### Results for point defects in crystals that contain cobalt: maximum gap near the Fermi level and maximum atomic spin moment

Listed below are 7 point defects in crystals that contain cobalt together with their maximum gap near the Fermi level and maximum atomic spin moment, as obtained from calculations with r2SCAN in GPAW.

```
crystal,crystal structure,defect,max. gap near the Fermi level (eV),max. spin moment of an atom (μB)
Cr2CoO4,spinel,"Sb-doped, cell of 28 atoms",0.962,2.80
CoSb3,Im-3,"Pt-doped, cell of 32 atoms",0.215,0.26
Cs2ScCoBr6,P-3m1,"Cs interstitial, cell of 31 atoms",0.685,1.87
CoCO3,R-3c,12.5% B,1.238,2.73
MgCr4CoO8,F-43m,12.5% N,0.699,2.75
Zn2Co3O8,P6_3mc,"Mg-doped, cell of 26 atoms",0.464,0.69
Ba2CoO4,Pnma,"O interstitial, cell of 29 atoms",0.847,3.08
```

Among the entries, CoCO3 with 12.5% B has the largest maximum gap near the Fermi level, at 1.238 eV, and Pt-doped CoSb3 has the smallest maximum gap near the Fermi level, at 0.215 eV. In general, the maximum gap near the Fermi level is larger where the maximum atomic spin moment is larger. Against this tendency, the O interstitial in Ba2CoO4 has a larger maximum atomic spin moment than CoCO3 with 12.5% B (3.08 μB and 2.73 μB) but a smaller maximum gap near the Fermi level (0.847 eV and 1.238 eV). The crystals CoCO3 with 12.5% B and MgCr4CoO8 with 12.5% N have nearly the same maximum atomic spin moment (2.73 μB and 2.75 μB) but clearly different values of maximum gap near the Fermi level (1.238 eV and 0.699 eV).